Calculated formation energy, maximum zone-centre phonon frequency without LO shift and minimum optical phonon frequency for crystals of space group Cmcm

The table below lists formation energy, maximum zone-centre phonon frequency without LO shift and minimum optical phonon frequency for 14 crystals of space group Cmcm, calculated with SevenNet-0 in SevenNet.

```
crystal    formation energy (eV/atom)  max. phonon at Γ, no LO shift (cm⁻¹)  min. optical phonon at Γ (cm⁻¹)
Rh2W                          -0.3503                                   202                               56
CaCu2Sn2                      -0.3107                                   209                              -40
ThKCuS3                       -1.4786                                   305                               37
ThRbCuS3                      -1.4792                                   308                               30
MoSiGe                        -0.3740                                   330                               83
Al3NiCuIr                     -0.5629                                   357                              -55
Hf3Pd2Si3                     -0.8785                                   438                               50
K2PbO3                        -1.2740                                   569                              -97
BaPIO2                        -1.8703                                   672                             -441
Sc2SnO5                       -2.8672                                   712                               98
MgGe2O5                       -1.9261                                   822                              113
TiCrB3                        -0.6837                                  1014                              119
BaSO4                         -2.2735                                  1038                               28
GdCN2F                        -1.6861                                  2039                               85
```

Of all entries, CaCu2Sn2 has the highest formation energy (-0.3107 eV/atom) and Sc2SnO5 the lowest (-2.8672 eV/atom). As a tendency, the crystals whose maximum zone-centre phonon frequency without LO shift is higher show a lower formation energy. Compared with ThRbCuS3, TiCrB3 has a higher maximum zone-centre phonon frequency without LO shift, 1014 cm⁻¹ against 308 cm⁻¹. Its formation energy, however, is higher: -0.6837 eV/atom against -1.4792 eV/atom. Averaged over the 5 crystals that contain oxygen, the formation energy is -2.0422 eV/atom, against -0.8671 eV/atom for the remaining crystals.

A remark on the table that follows: imaginary phonon frequencies are recorded as negative numbers. Their presence means that the structure is unstable in the form considered.